## The volumes per atom of crystals that contain molybdenum

Calculations with RPBE in SIESTA gave the volumes per atom of 11 crystals that contain molybdenum. These values are collected in the table. Mean atomic mass depends only on the formula. It is not a result of the calculations.

<table>
<tr><th>crystal</th><th>structure</th><th>volume per atom (Å³)</th><th>mean atomic mass (u)</th></tr>
<tr><td>TaNbMo</td><td>I4mm</td><td>17.6</td><td>123.27</td></tr>
<tr><td>ReMo3</td><td>Pm-3n</td><td>16.0</td><td>118.52</td></tr>
<tr><td>Ru3Mo2</td><td>R-3m</td><td>14.9</td><td>99.02</td></tr>
<tr><td>Ni6WMo</td><td>P-6m2</td><td>12.2</td><td>78.99</td></tr>
<tr><td>Ni3Mo</td><td>Pmmn</td><td>12.1</td><td>68.01</td></tr>
<tr><td>MoSiGe</td><td>I4mm</td><td>14.9</td><td>65.55</td></tr>
<tr><td>NbMoN2</td><td>P4/mmm</td><td>10.7</td><td>54.22</td></tr>
<tr><td>W2MoO9</td><td>P-3m1</td><td>14.2</td><td>50.64</td></tr>
<tr><td>WMo3O8</td><td>Cmmm</td><td>11.4</td><td>49.97</td></tr>
<tr><td>VMoN2</td><td>Imm2</td><td>9.6</td><td>43.73</td></tr>
<tr><td>MoO3</td><td>ReO3 type</td><td>14.1</td><td>35.99</td></tr>
</table>

For TaNbMo, the volume per atom is 17.6 Å³. No other crystal here reaches that. At the other end stands VMoN2, with 9.6 Å³. In most pairs of crystals, the one with the larger volume per atom also has the higher mean atomic mass. MoO3 is an exception. Its volume per atom is larger than that of NbMoN2, 14.1 Å³ against 10.7 Å³. Yet its mean atomic mass is lower, 35.99 u against 54.22 u.